Overview of shear modulus, lattice parameter a, entropy at 298 K and Poisson's ratio in crystals with the Heusler structure

Here you will find 9 crystals with the Heusler structure together with their shear modulus, lattice parameter a, entropy at 298 K and Poisson's ratio. Every value comes from a PBEsol calculation run in VASP 6.6.1.

```
crystal,shear modulus (GPa),a (Å),entropy at 298 K (J/(K·mol of atoms)),Poisson's ratio
LiNi2Si,69.73,5.481,22,0.3146
AlRu2W,57.70,6.071,32,0.4035
ScAlCu2,53.15,6.133,32,0.3045
LiCu2Ge,46.04,5.810,32,0.3081
ScInNi2,58.50,6.186,34,0.3107
ScAlAg2,32.33,6.511,38,0.3631
TiInAg2,27.09,6.543,42,0.3947
ScAlAu2,25.73,6.508,43,0.4084
Y2AgAu,32.64,7.122,49,0.3317
```

Of all entries, LiNi2Si has the lowest entropy at 298 K and Y2AgAu the highest, at 22 J/(K·mol of atoms) and 49 J/(K·mol of atoms) respectively. Looking at entropy at 298 K and lattice parameter a side by side, most crystals with a higher entropy at 298 K also show a larger lattice parameter a. The trend does not hold for ScAlAu2 and ScAlAg2. ScAlAu2 has a higher entropy at 298 K than ScAlAg2 (43 J/(K·mol of atoms) and 38 J/(K·mol of atoms)). Its lattice parameter a of 6.508 Å is still smaller than the 6.511 Å of ScAlAg2. Grouping the rows helps here: the crystals that contain silver, 3 in all, have a mean entropy at 298 K of 43 J/(K·mol of atoms), and the others have a mean of 32 J/(K·mol of atoms).